## Single layers that contain bromine: ionisation energy, electron affinity and band gap

The data set covers 17 single layers that contain bromine. For each of them it gives the ionisation energy, electron affinity and band gap, calculated with HSE06@PBE using GPAW. All structures were first relaxed with PBE+D3(BJ), and these relaxed structures were used here.

```
crystal    ionisation energy (eV)  electron affinity (eV)  band gap (eV)
ZnGeBr6                      7.75                    5.27          2.479
NbInP2Br2                    5.99                    5.15          0.843
ZnSnBr6                      7.95                    4.85          3.101
InBrO                        7.98                    4.52          3.457
CdHgBr4                      7.78                    4.47          3.313
Bi2BrClO2                    8.01                    4.46          3.542
LiBiBr4                      7.54                    4.20          3.338
InBr3                        8.09                    4.06          4.027
BiBr3                        7.71                    3.95          3.757
ZrBrN                        7.05                    3.91          3.143
NbAlBr2N2                    6.18                    3.76          2.425
CaCdBr4                      8.18                    3.65          4.524
HfBrN                        6.81                    3.45          3.364
ZnCdBr4                      7.85                    3.39          4.465
MgZnBr4                      7.98                    3.26          4.719
AlBr3                        7.80                    2.61          5.194
Mg2Br3Cl                     8.12                    2.01          6.116
```

Sorting by electron affinity brings out a trend: the band gap is mostly smaller where the electron affinity is larger, even if not in every case. Against this tendency, InBrO has a larger electron affinity than NbAlBr2N2 (4.52 eV against 3.76 eV) but a larger band gap (3.457 eV against 2.425 eV). At the top end of the band gap range stands Mg2Br3Cl with 6.116 eV. The bottom end is NbInP2Br2 with 0.843 eV.